**Crystals that contain niobium: calculated transverse speed of sound, bulk modulus and formation energy**

The following table summarizes calculated transverse speed of sound, bulk modulus and formation energy for 13 crystals that contain niobium. The calculations employed SevenNet-0 as implemented in SevenNet.

| crystal | structure | transverse speed of sound (km/s) | bulk modulus (GPa) | formation energy (eV/atom) |
|---|---|---|---|---|
| La3Y3Nb2O14 | Pm | 3.36 | 104.78 | -3.33 |
| Sr2HfNbO6 | P4/mmm | 3.34 | 160.88 | -3.07 |
| Hf3Nb3CrN7 | Cm | 2.73 | 284.77 | -1.26 |
| Hf2Ti2NbC3N2 | Imm2 | 3.93 | 275.95 | -1.24 |
| ZrNb2Mn8Al | P3m1 | 1.93 | 180.10 | -0.19 |
| LiSc2NbO6 | Pm | 2.82 | 73.36 | -2.96 |
| ZrNbSi4 | P2/c | 3.13 | 138.01 | -0.55 |
| Ta3NbCr2C6 | P3 | 2.30 | 219.25 | 0.03 |
| TaNb3S8 | P2/m | 2.18 | 44.67 | -0.83 |
| Nb2Mn | P-3m1 | 1.82 | 151.09 | 0.05 |
| NbInO4 | P2/c | 2.94 | 153.05 | -2.21 |
| NbAlO4 | Pbcn | 4.43 | 224.06 | -2.77 |
| ZrTi2NbO8 | Imm2 | 3.99 | 189.07 | -2.97 |

Crystals with a higher formation energy tend to have a lower transverse speed of sound. One departure from the trend concerns Hf2Ti2NbC3N2 and LiSc2NbO6: the formation energy of Hf2Ti2NbC3N2 is higher (-1.24 eV/atom versus -2.96 eV/atom), yet its transverse speed of sound (3.93 km/s) is higher than that of LiSc2NbO6 (2.82 km/s). Among the crystals considered, NbAlO4 has the highest transverse speed of sound (4.43 km/s), while Nb2Mn has the lowest (1.82 km/s).